The table lists the elastic constant C33, density and elastic constant C13 of 14 crystals that contain rhenium, calculated with PET-OMAD-S in UPET 0.3.1.

```
crystal	structure	C33 (GPa)	density (g/cm³)	C13 (GPa)
ReMo	P3m1	383.67	15.53	226.21
RhRe	P4/mmm	498.68	17.22	216.42
Re6WMo	P-6m2	455.01	19.52	224.80
NaReO4	I4_1/a	49.50	5.41	21.72
Re5As4	I4/m	272.07	13.69	100.85
ReWTeSe9	P3m1	42.61	6.53	17.21
Re3Sb2S3	P-62m	145.67	10.53	105.47
ReMoO6	P6/mmm	543.43	5.34	35.22
Re2Si	I4/mmm	401.06	16.51	235.20
ReWO6	P4/mbm	634.66	7.25	25.15
Ba2CaReS6	I4/m	88.93	4.82	51.88
MgReAs2	R3m	59.57	6.43	43.30
NbRe2	CdI2 type	413.10	16.67	218.80
ReMoO6	P4mm	396.77	5.86	100.37
```

Where the density is higher, the elastic constant C13 tends to be higher as well. Compare ReWTeSe9 and Ba2CaReS6: ReWTeSe9 has the higher density (6.53 g/cm³, 4.82 g/cm³), but the lower elastic constant C13 (17.21 GPa, 51.88 GPa). Of these, Re2Si has the highest elastic constant C13 (235.20 GPa) and ReWTeSe9 the lowest elastic constant C13 (17.21 GPa).